The elastic constant C44, bulk modulus, elastic constant C13 and minimum optical phonon frequency given here for 8 crystals of space group P4/mmm were obtained by calculation, using MACE-MPA-0 as implemented in MACE.

| crystal | C44 (GPa) | bulk modulus (GPa) | C13 (GPa) | min. optical phonon at Γ (cm⁻¹) |
|---|---|---|---|---|
| Cs2SnPbCl6 | 7 | 22.5 | 9.7 | -84.7 |
| SrCu3O4 | 12 | 77.1 | 24.4 | 86.4 |
| Ba2NbGaO6 | 87 | 135.7 | 90.5 | -66.7 |
| LiFePt2 | 86 | 159.9 | 141.9 | 103.5 |
| Mg2ZnCuO4 | 94 | 165.7 | 125.6 | 137.8 |
| Nb4Cu3Ir | 93 | 189.7 | 157.6 | 75.0 |
| Fe4Co4CN | 94 | 206.7 | 130.4 | 104.6 |
| Ti5Ir3 | 90 | 213.8 | 174.8 | 62.2 |

Crystals with a higher bulk modulus mostly have a higher elastic constant C13 as well, though not in every case. Not every pair follows the trend. Mg2ZnCuO4, whose bulk modulus is higher than that of LiFePt2 (165.7 GPa versus 159.9 GPa), has an elastic constant C13 of 125.6 GPa, which is lower than the 141.9 GPa found for LiFePt2.

Where a phonon frequency is listed with a minus sign, the frequency is imaginary. A structure with such a mode is not stable in the form shown here.